Let me start with what is in the table: 14 sulfur vacancies and their defect formation energy and maximum gap near the Fermi level, each value from an unnamed-code calculation with r2SCAN+rVV10.

```
crystal	crystal structure	defect	defect formation energy (eV)	max. gap near the Fermi level (eV)
Y2CS	R-3m	S vacancy, cell of 27 atoms	5.2	0.399
Zn4SeS3	P3m1	S vacancy (site 1 of 3), cell of 31 atoms	4.4	1.597
Zn2SeS	P3m1	S vacancy (site 1 of 3), cell of 47 atoms	4.1	1.498
W2Se3S	P3m1	S vacancy, cell of 23 atoms	3.9	0.498
Cd4PbS5	C2/m	S vacancy (next to 6 Cd), cell of 29 atoms	3.6	0.739
ZnCdSeS	Pmm2	S vacancy, +0.75% biaxial strain in the (100) plane, cell of 31 atoms	3.3	1.934
MoTeS	Cm	S vacancy (site 2 of 3), cell of 26 atoms	3.3	0.470
GeSnSeS	Pm	S vacancy (next to 2 Ge and 1 Sn), cell of 31 atoms	2.5	0.597
PbSnS2	Amm2	S vacancy (5-fold site), cell of 23 atoms	2.5	0.500
CdHgS2	R3m	S vacancy (next to 1 Cd and 3 Hg), cell of 27 atoms	1.8	1.344
MoS2	P6_3/mmc	S vacancy, +0.75% biaxial strain in the (0001) plane, cell of 23 atoms	1.8	0.279
ZrSnS4	P2/m	S vacancy (next to 2 Sn and 1 Zr), cell of 23 atoms	1.7	0.683
SnS2	CdI2 type	S vacancy, +1.6% biaxial strain in the (0001) plane, cell of 26 atoms	1.4	0.812
BaS2	C2/c	S vacancy, cell of 23 atoms	1.1	1.844
```

As for maximum gap near the Fermi level and defect formation energy, I can't see a clear link between them in these numbers. Every defect is neutral. Its energy is for atoms exchanged with the pure elements.